### Crystals that contain niobium: formation energy, bulk modulus, shear modulus and mean nearest-neighbour distance

The following table holds 11 crystals that contain niobium. For each of them the formation energy, bulk modulus, shear modulus and mean nearest-neighbour distance were calculated with PET-MAD-S 1.6+D3(BJ), and the program used was UPET 0.3.1.

| crystal | structure | formation energy (eV/atom) | bulk modulus (GPa) | shear modulus (GPa) | mean nearest-neighbour distance (Å) |
|---|---|---|---|---|---|
| TaNb3P4 | C2 | -1.1261 | 173 | 101.1 | 2.5226 |
| TaNbP2 | Pc | -1.1039 | 173 | 102.8 | 2.5183 |
| TaNbP2 | Cc | -1.1052 | 172 | 102.1 | 2.5186 |
| Nb4As3P | C2 | -0.9038 | 165 | 95.0 | 2.5697 |
| TaNbBi2 | Imm2 | 0.3237 | 125 | 68.0 | 2.8496 |
| TaNbSb2 | Imm2 | -0.1034 | 123 | 55.8 | 2.7814 |
| NbReMo2S8 | Imm2 | -1.0469 | 58 | 40.5 | 2.4036 |
| NbReMo2S8 | Pm | -1.0288 | 54 | 36.5 | 2.4009 |
| NbInF8 | Amm2 | -3.0868 | 46 | 31.6 | 1.9726 |
| NbGaF8 | Cmmm | -3.0713 | 41 | 33.7 | 1.8491 |
| Li2NbAgS4 | P-42m | -1.0872 | 17 | 9.4 | 2.3737 |

There is a tendency for the mean nearest-neighbour distance and the formation energy to rise together: crystals with a larger mean nearest-neighbour distance usually have a higher formation energy. TaNb3P4 and NbReMo2S8 (Pm) go against the tendency. Although the mean nearest-neighbour distance of TaNb3P4 is larger (2.5226 Å versus 2.4009 Å), its formation energy is lower than that of NbReMo2S8 (Pm) (-1.1261 eV/atom versus -1.0288 eV/atom). A further exception is found for TaNbP2 (Cc) and NbReMo2S8 (Imm2). The mean nearest-neighbour distance of TaNbP2 (Cc) is larger (2.5186 Å against 2.4036 Å), but its formation energy of -1.1052 eV/atom is lower than the -1.0469 eV/atom of NbReMo2S8 (Imm2).